### Crystals that contain magnesium: volume per atom, electronic permittivity, birefringence and minimum optical phonon frequency

Calculated values of volume per atom, electronic permittivity, birefringence and minimum optical phonon frequency follow for 13 crystals that contain magnesium. Method: r2SCAN. Program: unnamed code.

<table>
<tr><th>crystal</th><th>structure</th><th>volume per atom (Å³)</th><th>electronic relative permittivity</th><th>birefringence, extraordinary less ordinary index</th><th>min. optical phonon at Γ (cm⁻¹)</th></tr>
<tr><td>MgCO3</td><td>R-3c</td><td>9.277</td><td>2.7</td><td>-0.18</td><td>218</td></tr>
<tr><td>Mg2TiO4</td><td>spinel</td><td>10.502</td><td>3.6</td><td>0.00</td><td>210</td></tr>
<tr><td>Mg2SiO4</td><td>spinel</td><td>9.356</td><td>2.9</td><td>0.00</td><td>207</td></tr>
<tr><td>Mg2GeSnO6</td><td>R3</td><td>10.282</td><td>3.5</td><td>-0.09</td><td>176</td></tr>
<tr><td>Ca2MgO3</td><td>P-3m1</td><td>12.249</td><td>3.5</td><td>0.00</td><td>166</td></tr>
<tr><td>KMgF3</td><td>cubic perovskite</td><td>12.617</td><td>2.0</td><td>0.00</td><td>159</td></tr>
<tr><td>RbMgF3</td><td>cubic perovskite</td><td>13.384</td><td>2.1</td><td>0.00</td><td>155</td></tr>
<tr><td>Mg3ZnS4</td><td>P-43m</td><td>21.888</td><td>4.1</td><td>0.00</td><td>110</td></tr>
<tr><td>KMg2GaS4</td><td>I-42m</td><td>23.214</td><td>4.1</td><td>-0.04</td><td>100</td></tr>
<tr><td>Ba3MgNb2O9</td><td>P-3m1</td><td>13.719</td><td>4.5</td><td>-0.03</td><td>99</td></tr>
<tr><td>Mg2SeS</td><td>I-42d</td><td>24.420</td><td>4.0</td><td>0.00</td><td>97</td></tr>
<tr><td>MgS</td><td>P3m1</td><td>22.690</td><td>3.8</td><td>0.00</td><td>37</td></tr>
<tr><td>Mg4CdSe2S3</td><td>R3m</td><td>24.609</td><td>4.3</td><td>0.00</td><td>36</td></tr>
</table>

The trend is negative. Crystals whose volume per atom is larger usually show a lower minimum optical phonon frequency. Mg2TiO4 and Mg2SiO4 do not fit. With 10.502 Å³ against 9.356 Å³, Mg2TiO4 has the larger volume per atom. Its minimum optical phonon frequency, 210 cm⁻¹, is nonetheless higher than that of Mg2SiO4, 207 cm⁻¹. The minimum optical phonon frequency of MgCO3 is the highest in the set (218 cm⁻¹). The minimum optical phonon frequency of Mg4CdSe2S3 is the lowest (36 cm⁻¹). Grouped by whether they contain sulfur: mean minimum optical phonon frequency is 76 cm⁻¹ for the 5 that do and 174 cm⁻¹ for those that do not.